Listed below are the mean nearest-neighbour distance and minimum direct gap of 16 crystals that contain antimony, as calculated with PBE in VASP 6.6.1.

| crystal | structure | mean nearest-neighbour distance (Å) | minimum direct gap (eV) |
|---|---|---|---|
| Ga3BSb4N8 | Pm | 1.9014 | 0.733 |
| Ba2LaSbO6 | R-3 | 2.2113 | 3.808 |
| Al5Sb4As | I-4 | 2.5981 | 1.279 |
| CsSbSe2 | P2/c | 2.8405 | 1.483 |
| GePbSb2TeSe4 | Cm | 2.7062 | 0.352 |
| Al5InSb6 | Cm | 2.7058 | 0.722 |
| Na4TaSbAs4 | I222 | 2.7146 | 1.285 |
| V3Sb3N8 | Pm | 1.8809 | 0.770 |
| NbRuSb | half-Heusler | 2.6787 | 1.423 |
| LiZnSb | P6_3mc | 2.7548 | 0.403 |
| Al3GaSb4 | R3m | 2.6955 | 0.469 |
| HfCdSb2 | P3m1 | 2.8670 | 0.235 |
| Al3SbP2 | Imm2 | 2.4309 | 0.750 |
| Al5SbAs2P2 | R3m | 2.4472 | 0.616 |
| Na3SbSe3 | P2_13 | 2.8052 | 2.074 |
| Al2In3Sb3P2 | Imm2 | 2.6326 | 0.174 |

At the top end of the minimum direct gap range stands Ba2LaSbO6 with 3.808 eV. The bottom end is Al2In3Sb3P2 with 0.174 eV. No clear connection between minimum direct gap and mean nearest-neighbour distance can be seen in these data.